**Calculated outward shift of the neighbours, maximum shift of a host atom and maximum gap near the Fermi level for point defects in crystals that contain platinum**

Let's look at 10 point defects in crystals that contain platinum. We use GPAW with PBE to calculate their outward shift of the neighbours, maximum shift of a host atom and maximum gap near the Fermi level, and the table sums them up.

```
crystal     crystal structure                                                                        defect  mean outward shift of neighbours (Å)  max. shift of a host atom (Å)  max. gap near the Fermi level (eV)
K2Pt4Se3S3                 Cm                                    Pt vacancy (site 3 of 3), cell of 23 atoms                                 0.249                          0.633                                0.29
CdPtF6                    R-3                                                  Pt vacancy, cell of 31 atoms                                 0.445                          0.451                                1.73
TiPtSi           half-Heusler                                                  Pt vacancy, cell of 23 atoms                                −0.138                          0.281                                0.63
PtSiS                   P2_13                                                  Si vacancy, cell of 23 atoms                                 0.017                          0.217                                0.61
Pt2TeSe3                    –                      Te-on-Se antisite (site 1 of 3), sheet, cell of 24 atoms                                −0.024                          0.100                                0.39
K2PtBr4                P4/mmm  Pt-on-Br antisite, +2.4% biaxial strain in the (001) plane, cell of 28 atoms                                −0.077                          0.077                                0.95
PtSe2                       –                                           Se vacancy, sheet, cell of 35 atoms                                −0.011                          0.067                                0.63
Pt4SeS7                     –                              S vacancy (site 3 of 3), sheet, cell of 35 atoms                                −0.022                          0.061                                0.79
TiPtGe           half-Heusler                                                  Ti vacancy, cell of 23 atoms                                 0.004                          0.043                                0.48
K2PtH6                  Fm-3m                                                   H vacancy, cell of 35 atoms                                 0.021                          0.032                                1.97
```

The outward shift of the neighbours runs from −0.138 Å for the Pt vacancy in TiPtSi up to 0.445 Å for the Pt vacancy in CdPtF6. Sorting by outward shift of the neighbours doesn't sort the crystals by maximum shift of a host atom in any clear way.